# Computed effective electron mass, band gap and effective hole mass for crystals of two elements

In ABINIT, with PBE, the effective electron mass, band gap and effective hole mass were calculated for 12 crystals of two elements, and the table reports the results. Mean atomic masses in the table follow directly from the formulas and are not results of the calculations.

| crystal | electron mass (mₑ) | mean atomic mass (u) | band gap (eV) | hole mass (mₑ) |
|---|---|---|---|---|
| Li3N (P6_3/mmc) | 0.34 | 9 | 1.25 | 1.10 |
| Li3Sb (P6_3/mmc) | 0.28 | 36 | 0.50 | 0.43 |
| GaN (rock salt) | 0.22 | 42 | 0.40 | 0.66 |
| Y2O3 (P-3m1) | 0.80 | 45 | 4.17 | 0.91 |
| CdF2 (fluorite) | 0.38 | 50 | 2.89 | 2.74 |
| SiGe (P-6m2) | 0.40 | 50 | 0.32 | 0.15 |
| HfO2 (fluorite) | 0.85 | 70 | 3.83 | 0.73 |
| CuBr (zinc blende) | 0.12 | 72 | 0.40 | 0.42 |
| ZnSe (P6_3mc) | 0.09 | 72 | 1.17 | 0.25 |
| CuI (zinc blende) | 0.15 | 95 | 1.06 | 0.41 |
| CdTe (zinc blende) | 0.05 | 120 | 0.58 | 0.14 |
| RbAu (CsCl type) | 0.27 | 141 | 0.41 | 0.21 |

The largest effective hole mass in the table belongs to CdF2 (2.74 mₑ), the smallest to CdTe (0.14 mₑ). Where the effective hole mass is larger, the mean atomic mass is usually lower. With an effective hole mass of 2.74 mₑ, CdF2 exceeds Li3Sb (0.43 mₑ) in this respect, yet the mean atomic mass of CdF2, 50 u, is higher than that of Li3Sb, 36 u.